Density and mean nearest-neighbour distance of crystals with the fcc structure

Below are the density and mean nearest-neighbour distance of 10 crystals with the fcc structure. The calculations used CHGNet 0.3.0 as implemented in the chgnet package.

\begin{tabular}{lrr}
\hline
crystal & density (g/cm³) & mean nearest-neighbour distance (Å) \\
\hline
Fe & 8.7 & 2.472 \\
Cr & 7.2 & 2.570 \\
Mo & 9.9 & 2.838 \\
W & 18.5 & 2.859 \\
Nb & 8.2 & 2.991 \\
Li & 0.6 & 3.078 \\
Sb & 7.4 & 3.387 \\
Sn & 7.0 & 3.413 \\
Y & 4.5 & 3.598 \\
Sr & 2.7 & 4.265 \\
\hline
\end{tabular}

The mean nearest-neighbour distance and the density tend to move in opposite directions: a larger mean nearest-neighbour distance usually comes with a lower density. W and Fe go against this tendency. W has the larger mean nearest-neighbour distance (2.859 Å against 2.472 Å), yet its density is higher: 18.5 g/cm³ against 8.7 g/cm³. The mean nearest-neighbour distance hardly separates Mo (2.838 Å) from W (2.859 Å). Their densities, 9.9 g/cm³ and 18.5 g/cm³, are clearly apart. The mean nearest-neighbour distance ranges from 2.472 Å for Fe to 4.265 Å for Sr.